Computed defect formation energy and outward shift of the neighbours for tin vacancies

We calculated the defect formation energy and outward shift of the neighbours of 17 tin vacancies with PBEsol in GPAW, and the results are listed below.

```
crystal   crystal structure                                                                defect  defect formation energy (eV)  mean outward shift of neighbours (Å)
SiGe5Sn2               P3m1                           Sn vacancy (next to 4 Ge), cell of 31 atoms                           2.0                                 -0.53
CuPtSn2               P-6m2                           Sn vacancy (next to 6 Pt), cell of 31 atoms                           2.9                                  0.03
SnSeS                   R3m                            Sn vacancy (site 2 of 2), cell of 23 atoms                           5.2                                  0.00
Ge2Sn                 P-3m1                                          Sn vacancy, cell of 23 atoms                           2.5                                 -0.52
MgCu4Sn               F-43m                                          Sn vacancy, cell of 23 atoms                           2.3                                 -0.05
Si5Sn                P2_1/m                                          Sn vacancy, cell of 23 atoms                           3.1                                 -0.57
Si2GeSn                Pmm2                            Sn vacancy (site 1 of 2), cell of 23 atoms                           1.8                                 -0.77
SiGe7Sn4               P3m1                            Sn vacancy (site 2 of 4), cell of 35 atoms                           1.7                                 -0.64
Ge3Sn                  P3m1                  Sn vacancy (next to 1 Ge and 3 Sn), cell of 35 atoms                           0.1                                 -0.57
Si4Ge3Sn                 Cm                                          Sn vacancy, cell of 31 atoms                           2.3                                 -0.43
Si7GeSn4                 Pm                            Sn vacancy (site 3 of 4), cell of 23 atoms                           2.4                                 -0.25
SnGeSiC                P3m1                                          Sn vacancy, cell of 35 atoms                           3.3                                  0.33
Ge5Sn3                P-43m                                          Sn vacancy, cell of 31 atoms                           2.4                                 -0.56
Si3Ge2Sn               P3m1  Sn vacancy, +1% biaxial strain in the (0001) plane, cell of 23 atoms                           1.8                                 -0.79
Si3Sn                   R3m                                          Sn vacancy, cell of 27 atoms                           2.8                                 -0.59
Si5GeSn2               Cmm2                                          Sn vacancy, cell of 31 atoms                           2.2                                 -0.43
SiSnC2                 P3m1                            Sn vacancy (site 3 of 3), cell of 35 atoms                           5.5                                 -0.03
```

The defect formation energy ranges from 0.1 eV for the Sn vacancy in Ge3Sn up to 5.5 eV for the Sn vacancy in SiSnC2. A larger outward shift of the neighbours mostly goes with a higher defect formation energy here, although the trend is not strict. Not all crystals follow this pattern. The outward shift of the neighbours is larger for the Sn vacancy in MgCu4Sn (-0.05 Å) than for the Sn vacancy in Si5Sn (-0.57 Å), whereas the defect formation energy of the Sn vacancy in MgCu4Sn (2.3 eV) is lower than that of the Sn vacancy in Si5Sn (3.1 eV). The Sn vacancy in Si5GeSn2 is a further exception. Its outward shift of the neighbours is larger than that of the Sn vacancy in Si3Sn (-0.43 Å against -0.59 Å), yet its defect formation energy is lower than that of the Sn vacancy in Si3Sn (2.2 eV against 2.8 eV). The Sn vacancy in Ge3Sn and the Sn vacancy in Ge5Sn3 have nearly the same outward shift of the neighbours (-0.57 Å and -0.56 Å), but their defect formation energy differs clearly (0.1 eV against 2.4 eV).